This table reports calculated maximum shift of a host atom and density of states near the Fermi level for 8 point defects in crystals that contain silicon. The calculations were made with r2SCAN in VASP.

```
crystal      crystal structure                                                defect  max. shift of a host atom (Å)  DOS within 0.4 eV of the Fermi level (states/eV per atom)
CoNiSi4                   R-3m                   Si-on-Ni antisite, cell of 24 atoms                           0.10                                                       0.24
W2Mo2Si5Ge3                 Pm  Mo vacancy (next to 5 Ge and 5 Si), cell of 23 atoms                           0.11                                                       0.14
TiSi2                     Cmcm                   Si-on-Ti antisite, cell of 30 atoms                           0.09                                                       0.28
Ti3IrSi4                    Pm                   Si-on-Ir antisite, cell of 32 atoms                           0.30                                                       0.50
TiTaSi4                   F222    Ti-on-Si antisite (10-fold site), cell of 36 atoms                           0.10                                                       0.30
Si4GeSnC4                 P3m1             C vacancy (site 1 of 4), cell of 29 atoms                           1.41                                                       0.14
HfTiTa2Si8                  Pm     Ta-on-Si antisite (site 3 of 8), cell of 24 atoms                           0.24                                                       0.40
CoNi3Si8                  Cmmm                     Si interstitial, cell of 25 atoms                           0.27                                                       0.27
```

At 1.41 Å, the maximum shift of a host atom of the C vacancy in Si4GeSnC4 is the largest in the set. The smallest maximum shift of a host atom belongs to the Si-on-Ti antisite in TiSi2, with 0.09 Å. No clear trend links the maximum shifts of a host atom in the table to the densities of states near the Fermi level.